## Minimum direct gap, ionisation energy and electron affinity of films that contain selenium

The table lists the minimum direct gap, ionisation energy and electron affinity of 7 films that contain selenium, calculated with HSE06+D3(BJ) in VASP. Structural relaxation was done separately, with PBE.

\begin{tabular}{lrrrrr}
\hline
crystal & crystal structure & film & minimum direct gap (eV) & ionisation energy (eV) & electron affinity (eV) \\
\hline
HgSe(110) & zinc blende & 11.1 Å & 0.9 & 5.82 & 4.87 \\
CdHgSeS(11-20) & P3m1 & 8.6 Å & 2.0 & 6.40 & 4.39 \\
CdSe(10-10) & wurtzite & 11.4 Å & 2.0 & 6.26 & 4.26 \\
Bi3SbTe5Se(010) & Cm & 8.6 Å & 1.6 & 5.47 & 4.01 \\
Cd2SeS(11-20) & P3m1 & 6.4 Å & 2.8 & 6.54 & 3.77 \\
ZnSe(10-10) & wurtzite & 14.0 Å & 2.6 & 6.31 & 3.70 \\
Zn2CdSe2S(010) & Cm & 8.1 Å & 2.8 & 6.45 & 3.66 \\
\hline
\end{tabular}

HgSe(110) has the largest electron affinity in the table, 4.87 eV, and Zn2CdSe2S(010) the smallest, 3.66 eV. The minimum direct gap tends to be smaller where the electron affinity is larger. CdHgSeS(11-20) and Bi3SbTe5Se(010) go against this. CdHgSeS(11-20) has the larger electron affinity (4.39 eV against 4.01 eV), yet its minimum direct gap is larger: 2.0 eV against 1.6 eV.